**The mean nearest-neighbour distance and band gap of crystals of space group C2, as calculated**

Listed below are 11 crystals of space group C2 with their mean nearest-neighbour distance and band gap. All values were calculated with PBE in CP2K.

```
crystal,mean nearest-neighbour distance (Å),band gap (eV)
Ti4AlSi4Ge3,2.5889,0.00
Si3TeO8,1.6595,3.42
LuY3Mg2,3.4033,0.00
HfW2O6,1.9137,0.33
Zr2TeS3,2.4792,1.18
Li2HfMoO6,1.9740,2.65
ZnHg2Te3,2.7262,0.57
TiC2O6,1.4332,3.16
HfTi2O6,1.8350,3.71
InAu4Sb,2.9026,0.00
HfTiO4,1.9433,2.51
```

The mean nearest-neighbour distance and the band gap broadly run in opposite directions: the crystals with a larger mean nearest-neighbour distance mostly have a smaller band gap. An exception is seen with Zr2TeS3 and HfW2O6: Zr2TeS3 has the larger mean nearest-neighbour distance (2.4792 Å against 1.9137 Å), yet its band gap (1.18 eV) is larger than that of HfW2O6 (0.33 eV). Similar values of mean nearest-neighbour distance, 1.9137 Å for HfW2O6 and 1.9433 Å for HfTiO4, go here with clearly different band gaps: 0.33 eV and 2.51 eV. The largest mean nearest-neighbour distance in the table is found for LuY3Mg2 (3.4033 Å), and the smallest for TiC2O6 (1.4332 Å).

It should be borne in mind that PBE usually gives band gaps smaller than those measured.